Using VASP 6.6.1 at the HSEsol level, we computed the ionisation energy and minimum direct gap of 13 films with (100) faces. The table collects these results. We did not relax the structures again, since they had already been relaxed with PBEsol.

```
crystal          crystal structure                   film  ionisation energy (eV)  minimum direct gap (eV)
SiO2(100)                   rutile                  6.3 Å                    10.1                      6.6
SnO2(100)                   rutile                  4.8 Å                     9.3                      3.4
TiO2(100)                 P4_2/mnm                  4.6 Å                     9.2                      4.9
TiGeO4(100)                 Pmn2_1                  8.7 Å                     7.7                      3.8
AlPS4(100)                     I-4                  8.3 Å                     7.2                      3.2
ZrO2(100)                        –  7 Å, O at the surface                     7.0                      5.0
Al2AsP(100)                 Pmn2_1                  3.9 Å                     6.4                      2.8
ZnHg2Te2Se(100)               Imm2                  8.8 Å                     5.6                      1.4
GaInAs2(100)                Pmn2_1                  6.2 Å                     5.4                      0.9
GaIn2As3(100)                 Imm2                  8.4 Å                     5.4                      1.6
Pb2SeS(100)                 Pmn2_1                  8.6 Å                     4.9                      1.6
SiGe(100)                     Pmma        9.8 Å, H-capped                     4.9                      1.7
NaZnP(100)                  P4/nmm                  8.0 Å                     4.1                      1.4
```

Crystals with a larger minimum direct gap mostly have a higher ionisation energy as well, although this is a tendency rather than a strict rule. The tendency does not hold for SiGe(100) and ZnHg2Te2Se(100). The minimum direct gap of SiGe(100) is larger, 1.7 eV against 1.4 eV, but its ionisation energy, 4.9 eV, is lower than that of ZnHg2Te2Se(100), 5.6 eV. ZrO2(100) and SnO2(100) likewise do not follow the pattern, because ZrO2(100) combines the larger minimum direct gap (5.0 eV versus 3.4 eV) with an ionisation energy that is lower (7.0 eV versus 9.3 eV). No crystal in the table exceeds SiO2(100) in ionisation energy (10.1 eV), and none falls below NaZnP(100) (4.1 eV).